## Table of formation energy, band gap and effective electron mass for crystals that contain antimony

The formation energy, band gap and effective electron mass listed here for 14 crystals that contain antimony are calculated values (PBE+D3(BJ), VASP 6.6.1). The mean atomic mass is not a calculated result but follows from the formula.

```
crystal             formation energy (eV/atom)  band gap (eV)  electron mass (mₑ)  mean atomic mass (u)
SbSI (Pnma)                            -0.5417          1.558                0.33                    94
InSbI6 (R3)                            -0.7412          1.390                0.89                   125
SbAsSeSI2 (Pm)                         -0.4133          1.209                0.28                    94
LiSbBr2F2 (P4mm)                       -1.7232          1.107                0.29                    54
Al4Sb3As (P-43m)                       -0.1392          0.794                0.18                    69
Sb4Se3S3 (P2_1/m)                      -0.3212          0.776                0.39                    82
LiNbSb2O6 (P4mm)                       -1.7391          0.572                0.61                    44
Sb2PI2Cl (Pmc2_1)                      -0.3918          0.470                0.46                    94
Al6Sb3As2P (Cm)                        -0.2178          0.464                0.12                    59
Bi3SbS6 (R3m)                          -0.4328          0.442                0.21                    94
Bi3SbTe3S3 (Pm)                        -0.3198          0.354                0.37                   123
Al4Ga2Sb3As2P (Pm)                     -0.1965          0.352                0.09                    66
BiSb3Se5S (Cm)                         -0.2746          0.317                0.14                   100
BiSb3Te3S3 (R3m)                       -0.2161          0.313                0.19                   105
```

Crystals with a higher formation energy tend to have a smaller effective electron mass. The tendency fails for Sb2PI2Cl compared with LiSbBr2F2. Its formation energy is higher (-0.3918 eV/atom against -1.7232 eV/atom), but its effective electron mass is larger (0.46 mₑ against 0.29 mₑ). Mean effective electron mass: 0.13 mₑ for the 3 crystals that contain aluminium, 0.38 mₑ for the remaining ones. The largest effective electron mass belongs to InSbI6, at 0.89 mₑ, and the smallest effective electron mass to Al4Ga2Sb3As2P, at 0.09 mₑ.